# Results for crystals of space group Imm2: Fermi velocity, density of states near the Fermi level and net spin moment per atom

Listed here are the Fermi velocity, density of states near the Fermi level and net spin moment per atom of 11 crystals of space group Imm2, as obtained from PBEsol calculations run in GPAW 26.7.0.

| crystal | mean Fermi velocity (×10⁵ m/s) | DOS within 0.2 eV of the Fermi level (states/eV per atom) | net moment per atom (μB) |
|---|---|---|---|
| CoCuAg | 2.262 | 1.378 | 0.5 |
| Co2CuRu | 2.139 | 1.268 | 0.8 |
| CoNiCu | 2.375 | 1.152 | 0.8 |
| FeCoPt | 2.740 | 1.115 | 1.6 |
| CoNiCu2 | 2.480 | 1.068 | 0.5 |
| CoRu3 | 3.868 | 1.065 | 0.1 |
| CoAg3 | 2.618 | 1.020 | 0.4 |
| MnFeCo2 | 2.738 | 1.008 | 2.1 |
| CoAgIr | 3.151 | 0.897 | 0.7 |
| Co3Pd | 3.342 | 0.892 | 1.4 |
| CoCu3 | 3.013 | 0.787 | 0.3 |

The highest Fermi velocity in the table belongs to CoRu3, at 3.868 ×10⁵ m/s. The lowest belongs to Co2CuRu, at 2.139 ×10⁵ m/s. Crystals with a higher density of states near the Fermi level mostly have a lower Fermi velocity.

One exception is CoRu3. Its density of states near the Fermi level is higher than that of CoCu3 (1.065 states/eV per atom against 0.787 states/eV per atom), and still its Fermi velocity, at 3.868 ×10⁵ m/s, is higher than that of CoCu3, at 3.013 ×10⁵ m/s. Compare CoNiCu2 and CoRu3. Their density of states near the Fermi level is close (1.068 states/eV per atom against 1.065 states/eV per atom), their Fermi velocity is not (2.480 ×10⁵ m/s against 3.868 ×10⁵ m/s).